Below are calculated values of the Young's modulus, bulk modulus and volume per atom for 7 crystals of three elements. The method is SevenNet-l3i5, and the program is SevenNet.

| crystal | Young's modulus (GPa) | bulk modulus (GPa) | volume per atom (Å³) |
|---|---|---|---|
| GaInN2 (P-4m2) | 171.8 | 147.21 | 13.82 |
| Ni3Pd3Si2 (Pmmm) | 154.7 | 190.07 | 12.77 |
| CdSn4Se5 (I4/m) | 54.3 | 48.58 | 26.94 |
| TiMnO4 (Cmmm) | 231.7 | 216.15 | 10.32 |
| CdGeAs2 (Amm2) | 31.7 | 46.24 | 26.98 |
| Co2RuSi6 (P-3m1) | 64.8 | 165.61 | 13.45 |
| Si2SnC3 (P3m1) | 204.2 | 148.88 | 12.72 |

In most cases, a larger volume per atom goes with a lower bulk modulus. Ni3Pd3Si2 does not fit the pattern when set beside Si2SnC3. Its volume per atom is larger (12.77 Å³ against 12.72 Å³). Its bulk modulus is higher (190.07 GPa against 148.88 GPa). The volume per atom ranges from 10.32 Å³ for TiMnO4 to 26.98 Å³ for CdGeAs2. Among the crystals, 3 contain silicon. Their mean volume per atom is 12.98 Å³, against 19.52 Å³ for the rest.